The following data cover 10 crystals of space group R-3m. Their basal-plane phonon-limited resistivity at 300 K and Young's modulus were calculated with PBEsol, using the unnamed code.

| crystal | basal-plane phonon-limited resistivity at 300 K (μΩ cm) | Young's modulus (GPa) |
|---|---|---|
| HfNbB2 | 8 | 314.7 |
| Nb2AlN | 59 | 91.7 |
| Sc2TeSe | 42 | 96.7 |
| Zn2InN | 27 | 100.0 |
| Ta2Nb3 | 19 | 144.2 |
| TaNbC2 | 17 | 542.8 |
| V3Mo2 | 12 | 205.6 |
| Hf2AlN | 21 | 236.5 |
| Sc2SeS | 29 | 129.0 |
| TaAlC2 | 17 | 376.4 |

At 542.8 GPa, the Young's modulus of TaNbC2 is the highest in the table. The Young's modulus of Nb2AlN, at 91.7 GPa, is the lowest. Crystals with a higher basal-plane phonon-limited resistivity at 300 K tend to have a lower Young's modulus. Compare TaNbC2 with HfNbB2: the basal-plane phonon-limited resistivity at 300 K is 17 μΩ cm for TaNbC2 and 8 μΩ cm for HfNbB2, so higher for TaNbC2, whereas the Young's modulus of TaNbC2, 542.8 GPa, is higher than that of HfNbB2, 314.7 GPa. Taking the 3 crystals that contain tantalum separately gives a mean Young's modulus of 354.5 GPa, while the remaining crystals average 167.7 GPa.